We now look at 6 sheets that contain nitrogen. Their electron affinity and band gap, as given below, come from r2SCAN calculations carried out in VASP.

| crystal | electron affinity (eV) | band gap (eV) |
|---|---|---|
| ZrNCl | 4.7 | 2.20 |
| AlN | 2.1 | 3.47 |
| Al3BN4 | 2.1 | 3.52 |
| AlB2N3 | 1.3 | 4.36 |
| AlB3N4 | 1.2 | 4.64 |
| GaN | 2.8 | 2.71 |

There is a general tendency for the band gap to be smaller in crystals whose electron affinity is larger.